This table covers density, lattice parameter a and band gap for 9 crystals of space group I-4m2 that contain arsenic. The numbers come from calculations. They were run in GPAW with WC. The atomic mass values are not results of the calculations. They follow from the composition in the formula.

| crystal | density (g/cm³) | a (Å) | mean atomic mass (u) | band gap (eV) |
|---|---|---|---|---|
| In2AgAsSe2 | 5.7 | 4.26 | 95 | 0.0 |
| Al3Sb2As | 4.1 | 4.24 | 67 | 0.9 |
| Ga3SbAs2 | 5.4 | 4.13 | 80 | 0.0 |
| AlGa2As3 | 4.7 | 4.03 | 65 | 0.8 |
| Ga3As2P | 4.9 | 3.98 | 65 | 0.7 |
| Al3AsP2 | 2.8 | 3.92 | 36 | 1.4 |
| In2BAsP2 | 5.0 | 3.79 | 63 | 0.0 |
| Ga3As2N | 5.5 | 3.77 | 62 | 0.0 |
| Al2BAsP2 | 3.1 | 3.64 | 34 | 0.6 |

Among these crystals, In2AgAsSe2 has the largest lattice parameter a. Al2BAsP2 has the smallest one. The lattice parameter a tends to follow the mean atomic mass. Crystals whose mean atomic mass is higher mostly have a lattice parameter a that is larger. Ga3SbAs2 and Al3Sb2As break this trend. Ga3SbAs2 has the higher mean atomic mass of the two, 80 u against 67 u. Yet its lattice parameter a is smaller: 4.13 Å against 4.24 Å. 4 of the crystals contain phosphorus. Their mean lattice parameter a is 3.83 Å. For the others it is 4.09 Å. Keep in mind that WC usually gives band gaps that are too small compared with measurement.